Debye temperature, elastic constant C13 and elastic constant C12 for a set of crystals of space group R3m

This table gives calculated values of the Debye temperature, elastic constant C13 and elastic constant C12 for 11 crystals of space group R3m. All values come from PBEsol calculations run in the unnamed plane-wave code.

```
crystal	elastic Debye temperature (K)	C13 (GPa)	C12 (GPa)
AlInCdO4	365.37	126.46	119.9
MgZnO2	463.26	82.51	103.2
ZnAlSeN	421.19	61.68	65.9
ZnAl4As4Se	355.76	37.79	45.5
MgBe3SeS3	472.44	38.21	45.3
Al4GaAs5	369.17	36.91	45.1
Si7Sn3	376.34	35.97	44.1
ZnAlSbSe	271.52	31.75	35.0
Ga4In3Sb7	218.89	26.47	30.6
Mg2Zn2Te3Se	205.45	29.01	30.6
MgTe	180.09	25.80	30.2
```

- The highest Debye temperature in the table belongs to MgBe3SeS3 and the lowest Debye temperature to MgTe.
- In most cases, the crystals whose elastic constant C13 is higher are also those whose Debye temperature is higher.
- AlInCdO4 and MgBe3SeS3 go against this tendency. The elastic constant C13 is 126.46 GPa for AlInCdO4 and 38.21 GPa for MgBe3SeS3, so it is higher for AlInCdO4, but the Debye temperature of AlInCdO4 is lower: 365.37 K compared with 472.44 K.

The calculations say nothing about whether each of these crystals can be made. Some of them have so far existed only on paper.